## Grüneisen parameter and transverse speed of sound of crystals that contain mercury

Each row is one of 11 crystals that contain mercury. The columns give the Grüneisen parameter and transverse speed of sound. These were calculated in VASP with PBEsol.

\begin{tabular}{lrrr}
\hline
crystal & structure & Grüneisen parameter at 300 K & transverse speed of sound (km/s) \\
\hline
CdHgTeSe & R3m & 0.49 & 1.4 \\
Na2HgO2 & I4/mmm & 1.50 & 1.9 \\
Cd3HgTe4 & P-4m2 & 0.59 & 1.5 \\
CdHgS2 & P3m1 & 0.37 & 1.6 \\
LiHgP & half-Heusler & 1.60 & 2.2 \\
Y2CdHg & P4/mmm & 1.64 & 1.8 \\
Cd2HgS3 & Imm2 & 0.37 & 1.7 \\
Zr3Hg & Pm-3n & 1.64 & 2.6 \\
Cd2HgSe3 & I-4m2 & 0.42 & 1.5 \\
K4HgP2 & R-3m & 1.25 & 1.8 \\
AlInHgSe4 & I-4 & 0.53 & 1.7 \\
\hline
\end{tabular}

Split the table into the 6 crystals that contain cadmium and the rest. The mean Grüneisen parameter is 0.65 for the first group and 1.30 for the second. The transverse speed of sound and the Grüneisen parameter tend to rise together. A higher transverse speed of sound mostly goes with a larger Grüneisen parameter. Cd2HgS3 is an exception. Its transverse speed of sound is higher than that of Cd3HgTe4 (1.7 km/s against 1.5 km/s). But its Grüneisen parameter is smaller: 0.37 against 0.59.